Table 1 lists the surface energy and mean nearest-neighbour distance of 14 films with (100) faces, calculated at the PET-OMat-S level with UPET.

| crystal | crystal structure | film | surface energy (J/m²) | mean nearest-neighbour distance (Å) |
|---|---|---|---|---|
| CeCuSb2(100) | P4/nmm | 4.3 Å | 0.586 | 2.8080 |
| BaNbMnAs2(100) | I-4m2 | 6.0 Å | 1.035 | 2.6774 |
| AlCu3(100) | Pmmn | 6.3 Å | 1.358 | 2.5822 |
| ThRu2Ge2(100) | I4/mmm | 6.4 Å | 1.788 | 2.5810 |
| Ni3Ru(100) | Pmmn | 8.2 Å | 2.044 | 2.4911 |
| Ti2PdPtSi2(100) | Pmn2_1 | 7.6 Å | 2.095 | 2.4690 |
| FeCoNi(100) | C2/m | 6.0 Å | 2.001 | 2.4688 |
| AlCoAg(100) | I4mm | 4.3 Å | 1.486 | 2.4661 |
| CaNi2Ge2(100) | I4/mmm | 8.1 Å | 1.069 | 2.4594 |
| NiCu(100) | C2/m | 8.1 Å | 1.756 | 2.4554 |
| NiPtGe2(100) | Pmn2_1 | 7.2 Å | 1.119 | 2.4117 |
| CoNiCu(100) | Imm2 | 6.2 Å | 2.193 | 2.3980 |
| NiIr2Si6(100) | Immm | 7.8 Å | 1.312 | 2.3713 |
| NiIrSiGe(100) | Pmn2_1 | 5.3 Å | 1.651 | 2.3426 |

In the present data, mean nearest-neighbour distance and surface energy vary largely independently of each other. At 2.8080 Å, the mean nearest-neighbour distance of CeCuSb2(100) is the largest in the table. That of NiIrSiGe(100), 2.3426 Å, is the smallest. For Ti2PdPtSi2(100) and CaNi2Ge2(100), the mean nearest-neighbour distance is nearly identical (2.4690 Å, 2.4594 Å), while the surface energy differs clearly (2.095 J/m², 1.069 J/m²).